### Computed mean nearest-neighbour distance and Debye temperature across crystals that contain lanthanum

The mean nearest-neighbour distance and Debye temperature of 10 crystals that contain lanthanum follow, all computed in VASP with LDA.

```
crystal      structure  mean nearest-neighbour distance (Å)  elastic Debye temperature (K)
LaScAlBiO6          R3                               2.0110                          497.8
La2YAlO6           R-3                               2.0281                          388.9
NaLaTi2O6         Pmm2                               2.0579                          657.9
BaLaFe2O6        Fm-3m                               2.0665                          581.4
LaScO3           P-6m2                               2.1902                          391.0
LaLuO3            P3m1                               2.2383                          286.5
LaS          rock salt                               2.8853                          317.1
LaSn3       Cu3Au type                               3.3223                          234.7
La3Y        Cu3Au type                               3.5568                          185.4
CaLa            P4/mmm                               3.5568                          171.9
```

Sorting by mean nearest-neighbour distance roughly reverses the order by Debye temperature: the larger the mean nearest-neighbour distance, the lower the Debye temperature, on the whole. Not every pair follows the rule. The mean nearest-neighbour distance of NaLaTi2O6 is larger than that of LaScAlBiO6, 2.0579 Å against 2.0110 Å, yet its Debye temperature, 657.9 K, is higher than that of LaScAlBiO6, 497.8 K. Compare also BaLaFe2O6 with La2YAlO6: the larger mean nearest-neighbour distance belongs to BaLaFe2O6 at 2.0665 Å, against 2.0281 Å for La2YAlO6, yet BaLaFe2O6 has the higher Debye temperature, 581.4 K against 388.9 K. The 6 crystals that contain oxygen have a mean Debye temperature of 467.2 K, the rest 227.3 K.